## Band gaps of crystals of space group C2/m that contain oxygen

We have now calculated the band gaps for 10 crystals of space group C2/m that contain oxygen, using PBE in Quantum ESPRESSO 7.5, and the results are collected in the table. Unlike the other columns, the mean atomic mass comes straight from the formula rather than from the calculations.

```
crystal     mean atomic mass (u)  band gap (eV)
Zr3SiO8                    35.81           2.42
SrRuO3                     47.34           0.00
LuAlSi2O7                  33.65           4.67
Al2FeRuO6                  30.69           0.00
LuGaAg2O4                  65.55           1.05
CuAgO2                     50.85           0.00
Hf3SiO8                    57.63           2.83
Co3Pd2PtO6                 56.73           0.00
TaNO                       70.32           2.24
Ti3SiO8                    24.97           1.50
```

The series Ti3SiO8 1.50 eV, Zr3SiO8 2.42 eV, Hf3SiO8 2.83 eV changes one element down a group, and the band gap goes up every time. Across these crystals, the band gap does not follow the mean atomic mass in any obvious direction. For the 4 crystals that contain silicon, the band gap comes to 2.85 eV on average, against 0.55 eV for the remaining ones.

Band gaps from PBE usually fall short of the measured values.